A table of point defects in crystals that contain tin with their change in volume per atom and density of states near the Fermi level

We calculated the change in volume per atom and density of states near the Fermi level of 9 point defects in crystals that contain tin with r2SCAN+SOC in the unnamed code, and the table collects the results.

```json
[
  {"crystal": "Si2Sn", "crystal structure": "C2/m", "defect": "25% As", "change in volume (%)": -2.907, "DOS within 0.4 eV of the Fermi level (states/eV per atom)": 0.24},
  {"crystal": "Cu3Ag3Sn2", "crystal structure": "Pm", "defect": "16.7% Ni", "change in volume (%)": -3.463, "DOS within 0.4 eV of the Fermi level (states/eV per atom)": 0.27},
  {"crystal": "CuSn", "crystal structure": "NiAs type", "defect": "Al-doped, cell of 32 atoms", "change in volume (%)": -1.325, "DOS within 0.4 eV of the Fermi level (states/eV per atom)": 0.28},
  {"crystal": "Au5Sn", "crystal structure": "R32", "defect": "Sc-doped, cell of 24 atoms", "change in volume (%)": -0.698, "DOS within 0.4 eV of the Fermi level (states/eV per atom)": 0.30},
  {"crystal": "AuSn", "crystal structure": "NiAs type", "defect": "Na-doped, cell of 32 atoms", "change in volume (%)": -0.434, "DOS within 0.4 eV of the Fermi level (states/eV per atom)": 0.32},
  {"crystal": "Pd5SnP", "crystal structure": "P4/mmm", "defect": "In-doped, cell of 28 atoms", "change in volume (%)": -0.187, "DOS within 0.4 eV of the Fermi level (states/eV per atom)": 0.34},
  {"crystal": "LiPd2Sn", "crystal structure": "Heusler", "defect": "Au-doped, cell of 32 atoms", "change in volume (%)": 1.135, "DOS within 0.4 eV of the Fermi level (states/eV per atom)": 0.39},
  {"crystal": "InNi3Sn2", "crystal structure": "P6/mmm", "defect": "Pb-doped, cell of 36 atoms", "change in volume (%)": 0.485, "DOS within 0.4 eV of the Fermi level (states/eV per atom)": 0.43},
  {"crystal": "Mo3Sn", "crystal structure": "Pm-3n", "defect": "Bi-doped, cell of 32 atoms", "change in volume (%)": 0.566, "DOS within 0.4 eV of the Fermi level (states/eV per atom)": 0.56}
]
```

Crystals with a larger change in volume per atom mostly have a higher density of states near the Fermi level as well. Si2Sn with 25% As and Cu3Ag3Sn2 with 16.7% Ni go against this tendency: Si2Sn with 25% As has the larger change in volume per atom (-2.907 % against -3.463 %), yet its density of states near the Fermi level, 0.24 states/eV per atom, is lower than that of Cu3Ag3Sn2 with 16.7% Ni, 0.27 states/eV per atom. The highest density of states near the Fermi level belongs to Bi-doped Mo3Sn, at 0.56 states/eV per atom. The lowest belongs to Si2Sn with 25% As, at 0.24 states/eV per atom.